### Calculated ionisation energy, minimum direct gap and electron affinity for films that contain oxygen

This table lists the ionisation energy, minimum direct gap and electron affinity of 12 films that contain oxygen. All values were calculated with PBE0@PBE in GPAW. Before these calculations, the structures had been relaxed with PBEsol.

```
crystal	crystal structure	film	ionisation energy (eV)	minimum direct gap (eV)	electron affinity (eV)
BeO(11-20)	wurtzite	5.4 Å	9.073	8.23	0.84
Y2Si2O7(110)	C2/m	5.4 Å	7.851	6.24	1.63
ZrO2(100)	P4_2/nmc	10.8 Å	7.337	6.18	1.22
Ga2O3(0001)	R-3c	4.5 Å	7.812	4.92	2.93
LaYO3(11-20)	P3m1	5.7 Å	5.405	4.87	0.82
ZnO(001)	rock salt	8.5 Å	6.933	4.49	3.64
Ta2O5(010)	Cmmm	13.0 Å	7.210	4.45	3.76
HfO2(010)	P2_1/c	10.3 Å	5.238	4.01	1.23
TaNO(001)	P2_1/c	10.2 Å	8.031	3.80	4.27
NbNO(001)	P2_1/c	5.1 Å	7.907	3.76	4.15
HfSiO4(110)	F-43m	11.7 Å	7.198	3.41	3.80
GeSnO4(010)	Cmmm	9.8 Å	8.902	3.23	5.74
```

The electron affinity spans a range from 0.82 eV for LaYO3(11-20) to 5.74 eV for GeSnO4(010). Compare the electron affinity with the minimum direct gap. On the whole, a larger electron affinity comes with a smaller minimum direct gap. The tendency does not always hold. For Y2Si2O7(110) the electron affinity is 1.63 eV, for LaYO3(11-20) it is 0.82 eV. The minimum direct gap of Y2Si2O7(110) is 6.24 eV, which is larger than the 4.87 eV of LaYO3(11-20). Ga2O3(0001) and HfO2(010) are another exception. Ga2O3(0001) has the larger electron affinity (2.93 eV against 1.23 eV). Yet its minimum direct gap is larger: 4.92 eV against 4.01 eV. A similar electron affinity does not mean a similar minimum direct gap. ZrO2(100) and HfO2(010) show this: 1.22 eV and 1.23 eV for the electron affinity, but 6.18 eV and 4.01 eV for the minimum direct gap.